The table below gathers 12 crystals that contain iridium and gives their electron–phonon coupling constant and electron mean free path at 300 K, all calculated with PBEsol in the unnamed plane-wave code.

| crystal | electron–phonon coupling λ | electron mean free path at 300 K (nm) |
|---|---|---|
| PtIr3 (P-6m2) | 0.70 | 3 |
| Al4CuIr5 (P4/mmm) | 0.21 | 35 |
| Al2RhIr (Heusler) | 0.17 | 57 |
| Ir2W (Cmcm) | 0.35 | 8 |
| PtRhIr2 (P4mm) | 0.36 | 8 |
| IrW (P4/mmm) | 0.34 | 13 |
| Al5Ir (I4/mcm) | 0.34 | 7 |
| IrWGe2 (Heusler) | 0.69 | 5 |
| NiIr3 (P4/mmm) | 0.34 | 7 |
| TiIrWMo (F-43m) | 0.75 | 3 |
| CuPtIrRu (P4mm) | 0.22 | 12 |
| Al2CoIr (Heusler) | 0.12 | 62 |

The largest electron–phonon coupling constant in the table belongs to TiIrWMo, at 0.75, while Al2CoIr sits at the other end with 0.12. There is a general trend linking the two properties. Crystals whose electron–phonon coupling constant is larger mostly have an electron mean free path at 300 K that is shorter.

Ir2W and Al5Ir go against the tendency: Ir2W has the larger electron–phonon coupling constant of the two (0.35 against 0.34), while its electron mean free path at 300 K is longer (8 nm against 7 nm). Averaged over the 4 crystals that contain aluminium, the electron–phonon coupling constant comes to 0.21. The remaining crystals average 0.47.